Calculated outward shift of the neighbours and maximum shift of a host atom of point defects in crystals that contain gallium

We report calculated outward shift of the neighbours and maximum shift of a host atom for 9 point defects in crystals that contain gallium. Calculations used PBEsol in the unnamed code.

```
crystal,crystal structure,defect,mean outward shift of neighbours (Å),max. shift of a host atom (Å)
Al4GaAsP4,R3m,"Ga-on-As antisite, cell of 70 atoms",0.0,0.136
GaInAsP,Pmm2,"Ga-on-As antisite (next to 4 Ga), cell of 24 atoms",0.0,0.043
Al4GaInN6,Cm,"Al vacancy (site 3 of 4), cell of 23 atoms",0.2,0.219
GaInCu2O4,P-3m1,"Ga-on-Cu antisite, cell of 32 atoms",0.0,0.117
AlGaCu2O4,C2/m,"Al vacancy, +2.4% biaxial strain in the (10-10) plane, cell of 31 atoms",0.2,0.185
GaCuHg2Te4,I-4,"Te-on-Hg antisite (site 1 of 2), cell of 32 atoms",0.1,0.781
Al2Ga4AsP5,Pmm2,"Ga-on-P antisite (site 5 of 5), cell of 48 atoms",0.1,0.165
GaSb,zinc blende,"Sb-on-Ga antisite, cell of 32 atoms",0.2,0.236
GaAlSb2,P3m1,"Sb-on-Ga antisite (site 3 of 3), cell of 36 atoms",0.3,0.316
```

The maximum shift of a host atom ranges from 0.043 Å for the Ga-on-As antisite in GaInAsP to 0.781 Å for the Te-on-Hg antisite in GaCuHg2Te4. Crystals with a larger outward shift of the neighbours tend to have a larger maximum shift of a host atom. Compared with the Te-on-Hg antisite in GaCuHg2Te4, the Al vacancy in Al4GaInN6 has a larger outward shift of the neighbours (0.2 Å against 0.1 Å), while its maximum shift of a host atom is smaller (0.219 Å against 0.781 Å). The maximum shift of a host atom averages 0.115 Å over the 3 entries that contain phosphorus and 0.309 Å over all other entries.